The table below lists the formation energy and net spin moment per atom of 9 crystals of space group Cc that contain oxygen, which I calculated with PBE+U in VASP. The mean atomic mass did not need a calculation and simply followed from the chemical formula.

```
crystal     mean atomic mass (u)  formation energy (eV/atom)  net moment per atom (μB)
Na2Mn2B2O7                  22.3                       -2.28                      0.61
Na3LiNiO3                   22.8                       -1.48                      0.25
SrCrSi3O9                   26.3                       -3.03                      0.14
Ca3MnO4F                    28.7                       -3.00                      0.44
V2CoO5                      30.1                       -2.18                      0.62
Ca2InCoO5                   37.1                       -2.36                      0.00
Rb2V2ZnO7                   37.5                       -2.28                      0.00
KNi4SbO7                    39.0                       -1.42                      0.00
CsNi4SbO7                   46.3                       -1.38                      0.00
```

The mean atomic mass and the net spin moment per atom tended to move in opposite directions: where the mean atomic mass was higher, the net spin moment per atom was mostly smaller. This did not hold for V2CoO5 compared with Na3LiNiO3. With a higher mean atomic mass of 30.1 u against 22.8 u, V2CoO5 still had a larger net spin moment per atom, 0.62 μB against 0.25 μB.